Table of point defects in crystals that contain silicon with defect formation energy and maximum shift of a host atom

The table lists defect formation energy and maximum shift of a host atom for 6 point defects in crystals that contain silicon. We compute all values with MACE-MPA-0+D3(BJ) in MACE.

| crystal | crystal structure | defect | defect formation energy (eV) | max. shift of a host atom (Å) |
|---|---|---|---|---|
| Si2CN4 | Aea2 | H interstitial, cell of 29 atoms | -0.074 | 0.226 |
| LuScSi2O7 | C2 | Lu interstitial, cell of 34 atoms | 2.021 | 0.741 |
| Mg2SiGeN4 | Pc | Ge-on-Si antisite, cell of 32 atoms | 2.577 | 0.112 |
| SiC | P6_3mc | C-on-Si antisite (site 2 of 2), −0.75% biaxial strain in the (0001) plane, cell of 32 atoms | 3.450 | 0.211 |
| SiSn3O8 | R-3 | O vacancy (next to 3 Sn), cell of 23 atoms | 3.524 | 0.356 |
| Si3GeO8 | C2/m | O vacancy (site 1 of 3), cell of 35 atoms | 6.102 | 0.642 |

For this set, knowing the defect formation energy tells us little about the maximum shift of a host atom. Among these crystals, the Lu interstitial in LuScSi2O7 shows the largest maximum shift of a host atom (0.741 Å), while the Ge-on-Si antisite in Mg2SiGeN4 shows the smallest (0.112 Å).

Defect energies refer to neutral defects, with atoms exchanged with the pure elements.